**Crystals that contain carbon: band gap and density**

So we have 9 crystals that contain carbon. For each, the table shows the band gap and density, calculated with HSE06. The code was the unnamed code.

```
crystal,structure,band gap (eV),density (g/cm³)
NaLi3C2O6,P-3m1,5.09,2.1
Na3LiC2O6,P-6m2,4.87,2.2
Mg2C3,C2/m,2.36,2.6
Si4GeC3,P-43m,0.00,3.6
ZrTi2C,Cmmm,0.00,5.2
SiGe3C4,Cm,2.87,5.3
Zr4C3N,Pm-3m,0.00,6.8
YIn3C3,P6_3/mmc,1.10,6.9
Cu2C,antifluorite,0.00,7.6
```

The band gap and the density mostly pull in opposite directions. The crystals with the larger band gap tend to have the lower density. The trend isn't perfect. Compare YIn3C3 with Si4GeC3. Band gap: 1.10 eV and 0.00 eV. Density: 6.9 g/cm³ and 3.6 g/cm³. So YIn3C3 has the larger band gap, but its density is higher.